**A survey of sheets that contain iodine by calculated layer spacing, interlayer binding energy and mean nearest-neighbour distance**

Calculations with PBE+D3(BJ) in Quantum ESPRESSO 7.5 supply the layer spacing, interlayer binding energy and mean nearest-neighbour distance of the 6 sheets that contain iodine gathered in the following table.

| crystal | form | layer spacing (Å) | binding energy of the two layers (J/m²) | mean nearest-neighbour distance (Å) |
|---|---|---|---|---|
| PbI2 | parallel, I over I | 7.8985 | 0.1202 | 3.240 |
| CdI2 | parallel, I over Cd | 6.8805 | 0.2107 | 3.004 |
| Al2GeI2 | parallel, I over I | 10.5270 | 0.1978 | 2.737 |
| Cd2AsI | parallel, I over As | 7.8870 | 0.1961 | 2.690 |
| CuI | turned 180°, I over I | 7.7293 | 0.2245 | 2.595 |
| Zn2PI | turned 180°, I over I | 7.0383 | 0.3205 | 2.405 |

The interlayer binding energy ranges from 0.1202 J/m² for PbI2 to 0.3205 J/m² for Zn2PI. In general, a larger mean nearest-neighbour distance goes with a lower interlayer binding energy, though not in every case. An exception appears with CdI2 and Cd2AsI. Although CdI2 has the larger mean nearest-neighbour distance (3.004 Å against 2.690 Å), its interlayer binding energy of 0.2107 J/m² is higher than the 0.1961 J/m² of Cd2AsI.